The following table covers 7 crystals of space group P-4m2 that contain selenium. Their density, volume per atom and band gap are not measured values but results of PBE calculations that I carried out with the unnamed code. I obtained the mean atomic mass from the formula, not from the calculations.

```
crystal     density (g/cm³)  mean atomic mass (u)  volume per atom (Å³)  band gap (eV)
Mg5CdSe6                3.6                  59.0                  27.4            2.0
Mg3CdSe2O2              4.2                  46.9                  18.6            1.1
MgHgSe2                 5.5                  95.7                  28.7            0.6
Cd3HgSe4                5.9                 106.7                  30.1            0.1
CdHg3Se4                7.0                 128.8                  30.4            0.0
BaPtPbSe3               7.1                 129.4                  30.2            0.0
Mn2RuSe4                5.2                  75.3                  24.0            0.0
```

Of the crystals in the table, 3 contain magnesium. Their mean band gap is 1.2 eV, compared with 0.0 eV for the remaining ones. Crystals with a larger band gap mostly have a lower density. Cd3HgSe4 does not fit this tendency: its band gap is larger than that of Mn2RuSe4 (0.1 eV against 0.0 eV), yet its density is higher (5.9 g/cm³ against 5.2 g/cm³).

With PBE, calculated band gaps tend to be smaller than the measured values.